Results for crystals of space group R-3m that contain bismuth: elastic constant C13 and density

The table below lists the elastic constant C13 and density of 10 crystals of space group R-3m that contain bismuth. I calculated all values with PET-OMAD-S in UPET.

| crystal | C13 (GPa) | density (g/cm³) |
|---|---|---|
| K4CdBi2 | 6 | 3.57 |
| KBiS2 | 24 | 4.88 |
| CsBiS2 | 27 | 5.70 |
| B6Bi | 39 | 6.14 |
| LiBiSe2 | 24 | 6.65 |
| ScAlBi2 | 50 | 7.84 |
| Bi4S3 | 31 | 8.09 |
| Bi4Te3 | 31 | 8.61 |
| Bi4Se3 | 32 | 8.61 |
| MgHfBi2 | 49 | 9.70 |

In most cases, the crystal with the higher elastic constant C13 also has the higher density. The tendency does not hold for B6Bi and Bi4S3: although the elastic constant C13 of B6Bi (39 GPa) is higher than that of Bi4S3 (31 GPa), the density of B6Bi (6.14 g/cm³) is lower than that of Bi4S3 (8.09 g/cm³).

Likewise, ScAlBi2 has a higher elastic constant C13 than Bi4Te3 (50 GPa against 31 GPa), but I find its density to be lower: 7.84 g/cm³ against 8.61 g/cm³. I find no steady trend in the elastic constant C13 as one element is replaced by the next heavier one in its group: Bi4S3 31 GPa, Bi4Se3 32 GPa, Bi4Te3 31 GPa. I find the highest elastic constant C13 for ScAlBi2 (50 GPa) and the lowest for K4CdBi2 (6 GPa).